This record gives calculated band gaps for 10 crystals that contain strontium. The calculations were run in Quantum ESPRESSO with r2SCAN. The crystal structures had been relaxed with PBEsol beforehand. No calculation was needed for the mean atomic mass, which followed from the formula.

```
crystal	structure	band gap (eV)	mean atomic mass (u)
SrCaTi2O6	I4mm	2.58	32
SrTiO3	I4/mcm	2.50	37
SrC2	P-1	2.15	37
SrCaO2	Pnma	3.66	40
SrTiN2	P4/nmm	1.17	41
Sr2HN	P-3m1	2.02	48
Sr2HfTiO6	P4/mbm	2.48	50
Ba2SrSi6	P-3m1	0.00	59
SrCa	Pmmm	0.00	64
SrAgP	P6_3/mmc	0.57	75
```

- Of the entries, 4 contain oxygen. Their mean band gap was 2.81 eV, against 0.98 eV for the others.
- A higher mean atomic mass mostly went together with a smaller band gap.
- Against the tendency, Sr2HfTiO6 shows a higher mean atomic mass than SrTiN2 (50 u vs. 41 u), while its band gap is larger (2.48 eV vs. 1.17 eV).